## A table of distance to the site's neighbours and maximum gap near the Fermi level for point defects in crystals that contain silicon

This table shows the distance to the site's neighbours and maximum gap near the Fermi level of 12 point defects in crystals that contain silicon. None of the values is measured: all were calculated in the unnamed code with r2SCAN+rVV10.

```
crystal,crystal structure,defect,mean distance to neighbours (Å),max. gap near the Fermi level (eV)
BaSi2,Pnma,"Zn-doped, cell of 48 atoms",2.71,0.8
RuSi,P2_13,6.25% Fe,2.64,0.2
Mg2Si,antifluorite,"Al-doped, cell of 48 atoms",2.63,0.4
VCoSi,half-Heusler,25% Pd,2.45,0.7
Si2Ge,P-3m1,"Ga-doped, −1.2% biaxial strain in the (0001) plane, cell of 54 atoms",2.37,0.5
CdSiP2,I-42d,"Mo-doped, cell of 40 atoms",2.36,0.8
SiS2,Ibam,"Ge-doped, cell of 48 atoms",2.22,2.8
Si3N4,P6_3/m,"S-doped, cell of 42 atoms",2.16,3.6
ZnSiN2,Pna2_1,"In-doped, cell of 32 atoms",2.08,3.1
Si3PbC4,P3m1,"Ta-doped, cell of 32 atoms",2.05,1.0
Ca2SiO4,I4/mmm,"H-doped, cell of 35 atoms",1.83,4.4
ZrSiO4,I4_1/amd,"V-doped, cell of 48 atoms",1.75,2.9
```

The distance to the site's neighbours ranges from 1.75 Å for V-doped ZrSiO4 to 2.71 Å for Zn-doped BaSi2. There is a tendency in the table for the maximum gap near the Fermi level to be smaller where the distance to the site's neighbours is larger. The tendency is not without exceptions. Compare Zn-doped BaSi2 with Ga-doped Si2Ge: the distance to the site's neighbours of Zn-doped BaSi2, 2.71 Å, is larger than the 2.37 Å of Ga-doped Si2Ge, and yet the maximum gap near the Fermi level of Zn-doped BaSi2, 0.8 eV, is larger than that of Ga-doped Si2Ge, 0.5 eV. The distance to the site's neighbours is almost the same for In-doped ZnSiN2 and Ta-doped Si3PbC4, at 2.08 Å and 2.05 Å. Their maximum gaps near the Fermi level, 3.1 eV and 1.0 eV, differ clearly.